The table below lists minimum optical phonon frequency, refractive index and effective electron mass for 7 crystals of four elements, all calculated with r2SCAN in the unnamed code.

| crystal | min. optical phonon at Γ (cm⁻¹) | long-wavelength refractive index | electron mass (mₑ) |
|---|---|---|---|
| LiTaCu2Te4 (P-42m) | 58.92 | 2.6 | 0.923 |
| Y2InCu3O6 (C2/m) | 36.57 | 2.2 | 0.749 |
| Sc2SiSnO7 (Cm) | 89.41 | 1.9 | 0.630 |
| K2NaAlF6 (Fm-3m) | 64.37 | 1.4 | 0.537 |
| BaMgSO (Cmcm) | 61.70 | 2.0 | 0.505 |
| NaGaSnS4 (I-4) | 85.30 | 2.1 | 0.416 |
| ZnAlSbTe (R3m) | 48.39 | 3.0 | 0.144 |

The minimum optical phonon frequency and the effective electron mass appear to vary independently across this table. At one end of the effective electron mass range we find LiTaCu2Te4 with 0.923 mₑ, and at the other end ZnAlSbTe with 0.144 mₑ.